# Computed transverse speed of sound and longitudinal speed of sound, crystals of space group Amm2

This table holds transverse speed of sound and longitudinal speed of sound of 19 crystals of space group Amm2, each computed with PET-OMat-S using UPET 0.3.1.

| crystal | transverse speed of sound (km/s) | longitudinal speed of sound (km/s) |
|---|---|---|
| MnFe2Co3P3 | 3.67 | 6.731 |
| Co2Ni2PdPt3 | 2.49 | 4.534 |
| TaWSi3Ge | 3.75 | 6.107 |
| Al2In2SbP3 | 2.77 | 4.996 |
| ScNbGe2 | 2.36 | 4.928 |
| TaV2Mn3Sn2 | 2.48 | 4.360 |
| TiCrH | 3.62 | 6.927 |
| Fe7Ni2W | 2.54 | 5.115 |
| HfTi3N2 | 3.86 | 6.786 |
| Fe5NiGeSn | 2.53 | 4.731 |
| Nb2CrWN4 | 4.30 | 7.545 |
| Ta5Nb3N8 | 3.79 | 6.825 |
| GaIn3BiAs3 | 1.82 | 3.438 |
| Ni5RhMo2 | 2.99 | 5.910 |
| NiAgPdSn | 1.51 | 3.893 |
| Mg5Ag3 | 2.04 | 4.042 |
| PdPtSi | 1.97 | 4.468 |
| Co3Cu3Sn2 | 2.39 | 4.668 |
| TaNb2CN2 | 4.44 | 7.531 |

In most cases a higher longitudinal speed of sound comes with a higher transverse speed of sound. The comparison between ScNbGe2 and Co2Ni2PdPt3 breaks the pattern. The longitudinal speed of sound is 4.928 km/s for ScNbGe2 and 4.534 km/s for Co2Ni2PdPt3, but the transverse speed of sound of ScNbGe2, 2.36 km/s, is lower than the 2.49 km/s found for Co2Ni2PdPt3. Averaged over the 4 crystals that contain nitrogen, the transverse speed of sound is 4.10 km/s, against 2.60 km/s for the remaining ones. The transverse speed of sound ranges from 1.51 km/s for NiAgPdSn to 4.44 km/s for TaNb2CN2.